Distance to the site's neighbours, change in volume per atom and maximum gap near the Fermi level of point defects in crystals that contain fluorine

For 18 point defects in crystals that contain fluorine, I computed the distance to the site's neighbours, change in volume per atom and maximum gap near the Fermi level with GPAW 26.7.0 at the PBEsol level, and the results are collected in the following table.

```
crystal     crystal structure                                                                defect  mean distance to neighbours (Å)  change in volume (%)  max. gap near the Fermi level (eV)
SrF2                 fluorite                                            Se-doped, cell of 24 atoms                           2.7459                  7.94                               4.306
Mg3CdF8                  Cmcm                                            In-doped, cell of 24 atoms                           2.1866                  6.06                               3.838
K2AlF5                 P4/mmm                                            Si-doped, cell of 32 atoms                           1.7229                  5.32                               6.064
HfTeF2                 P4/mmm                                            Bi-doped, cell of 32 atoms                           2.2752                  3.84                               0.217
AlF3                     Cmcm                                            Ge-doped, cell of 24 atoms                           1.9687                  3.00                               3.678
NaMgF3                   Cmcm                                                              16.7% Ga                           2.1181                  2.61                               4.387
Cs2AgBiF6               Fm-3m                                            In-doped, cell of 40 atoms                           2.5490                  2.07                               1.836
KGaF4                   I-4m2                                            In-doped, cell of 30 atoms                           1.9992                  1.43                               4.568
SrCaF4                   R-3m  In-doped, −1.5% biaxial strain in the (0001) plane, cell of 24 atoms                           2.4165                  0.87                               3.870
CrF3                     R-3c                                            Zn-doped, cell of 32 atoms                           2.0000                  0.68                               1.025
SrAgSF                 P4/nmm                                            Bi-doped, cell of 32 atoms                           2.6861                  0.31                               1.409
RbMnF3       cubic perovskite                                            Cr-doped, cell of 40 atoms                           2.0854                 −0.12                               0.925
CaF2                 fluorite                                            Rh-doped, cell of 24 atoms                           2.3261                 −0.84                               2.483
CsCdF3       cubic perovskite                                                              14.3% Al                           1.8592                 −1.15                               3.158
BaIF                   P4/nmm                                                               12.5% S                           3.8686                 −1.22                               3.263
CsRbNaScF6              F-43m                                             K-doped, cell of 40 atoms                           3.0043                 −1.59                               7.107
CaPbF4                 P2_1/m                                                               12.5% O                           2.2958                 −2.43                               2.912
ScHF2                  P4/mmm                                                                 25% O                           1.5046                 −4.56                               3.700
```

The change in volume per atom is largest for Se-doped SrF2 and smallest for ScHF2 with 25% O, with values of 7.94 % and −4.56 %. No clear trend links the maximum gaps near the Fermi level in the table to the changes in volume per atom. The maximum gap near the Fermi level does not separate Se-doped SrF2 and NaMgF3 with 16.7% Ga (4.306 eV against 4.387 eV), but the change in volume per atom does, at 7.94 % and 2.61 %.